The table lists formation energy and mean nearest-neighbour distance for 10 crystals that contain indium, calculated with SevenNet-0+D3(BJ) in SevenNet 0.13.0. The mean atomic mass is given by the formula rather than calculated.

```
crystal,formation energy (eV/atom),mean nearest-neighbour distance (Å),mean atomic mass (u)
In2SbAs (Pmm2),-0.0935,2.7172,106.58
AlGa3In2As6 (P3m1),-0.2640,2.4854,76.28
Ga2In2TeSe3 (P3m1),-0.4524,2.6010,91.70
NbInP2Br2 (Pm),-0.4981,2.5080,71.58
GaInS2 (R3m),-0.6366,2.4395,62.17
Cs2InAgI6 (Fm-3m),-1.1690,3.1876,124.99
LuIn3O6 (R3),-2.1961,2.1487,61.54
Ba3In2O6 (I4/mmm),-2.2870,2.2702,67.06
ScGa2InO6 (P-3m1),-2.3214,1.9908,39.52
Al3InO6 (Pc),-2.6712,1.9035,29.18
```

No crystal in the table exceeds In2SbAs in formation energy (-0.0935 eV/atom), and none falls below Al3InO6 (-2.6712 eV/atom). Crystals with a higher formation energy tend to have a larger mean nearest-neighbour distance. Not every pair fits. Although the formation energy of AlGa3In2As6 is higher than that of Cs2InAgI6 (-0.2640 eV/atom, -1.1690 eV/atom), its mean nearest-neighbour distance, 2.4854 Å, is smaller than the 3.1876 Å of Cs2InAgI6. If the table is split, the 4 crystals that contain oxygen come to a mean formation energy of -2.3689 eV/atom, the rest to -0.5189 eV/atom.